## Computed maximum zone-centre phonon frequency without LO shift, minimum optical phonon frequency and mean nearest-neighbour distance of selected crystals that contain tantalum

Listed here are 8 crystals that contain tantalum together with their maximum zone-centre phonon frequency without LO shift, minimum optical phonon frequency and mean nearest-neighbour distance, each obtained from a MACE-MPA-0 calculation in MACE 0.3.16.

```
crystal,"max. phonon at Γ, no LO shift (cm⁻¹)",min. optical phonon at Γ (cm⁻¹),mean nearest-neighbour distance (Å)
HfTa (P4/mmm),85.19,67.45,2.94
Ta3NbSe10 (Pm),215.57,-28.92,2.48
TaNb2P3 (Cmmm),406.41,-70.13,2.44
TaSbO (P2_1/c),516.48,-45.25,2.29
TaMoC2 (P-3m1),620.04,94.41,2.23
CsLiTa2O6 (Amm2),835.51,-112.96,2.03
Li2TaAsO6 (R3),825.20,173.09,1.91
TaNbAl2O8 (Pnc2),798.23,82.64,1.91
```

As a rule, though with some exceptions, the crystals with the higher maximum zone-centre phonon frequencies without LO shift have the smaller mean nearest-neighbour distances. CsLiTa2O6 goes against this trend. Its maximum zone-centre phonon frequency without LO shift is higher than that of TaNbAl2O8, 835.51 cm⁻¹ against 798.23 cm⁻¹. Yet its mean nearest-neighbour distance is larger, 2.03 Å against 1.91 Å. In the table of phonon frequencies, a negative value stands for an imaginary frequency. It indicates that the structure is not stable in this form. Some of the crystals here exist only on paper, and calculations of this kind cannot show whether all of them can be made.